## Summary of mean nearest-neighbour distance and net spin moment per atom for crystals of space group Fmmm

The following table contains calculated values of the mean nearest-neighbour distance and net spin moment per atom for 17 crystals of space group Fmmm. The calculations were performed in VASP with PBEsol.

<table>
<tr><th>crystal</th><th>mean nearest-neighbour distance (Å)</th><th>net moment per atom (μB)</th></tr>
<tr><td>La2FeO4</td><td>2.128</td><td>0.00</td></tr>
<tr><td>TaAl2Co</td><td>2.672</td><td>0.00</td></tr>
<tr><td>Al2Ni3Pt3</td><td>2.602</td><td>0.13</td></tr>
<tr><td>MnHg2Sn2</td><td>2.613</td><td>0.18</td></tr>
<tr><td>MnGa2Hg2</td><td>2.501</td><td>0.21</td></tr>
<tr><td>CoPdB</td><td>2.219</td><td>0.29</td></tr>
<tr><td>AlCoCu</td><td>2.319</td><td>0.37</td></tr>
<tr><td>MnAlIn</td><td>2.569</td><td>0.48</td></tr>
<tr><td>Mn2Cr</td><td>2.397</td><td>0.49</td></tr>
<tr><td>Ti2Nb2Co3Ru</td><td>2.615</td><td>0.50</td></tr>
<tr><td>Mn4Al8Co2CuAu</td><td>2.517</td><td>0.53</td></tr>
<tr><td>VZn3</td><td>2.618</td><td>0.55</td></tr>
<tr><td>Co3Rh2</td><td>2.429</td><td>1.19</td></tr>
<tr><td>Mn2Fe3Ni7</td><td>2.464</td><td>1.46</td></tr>
<tr><td>Fe4Ni</td><td>2.409</td><td>1.91</td></tr>
<tr><td>Fe4Ru</td><td>2.416</td><td>1.96</td></tr>
<tr><td>Fe5Co2</td><td>2.414</td><td>2.22</td></tr>
</table>

Within this set of crystals, the mean nearest-neighbour distance shows no evident dependence on the net spin moment per atom.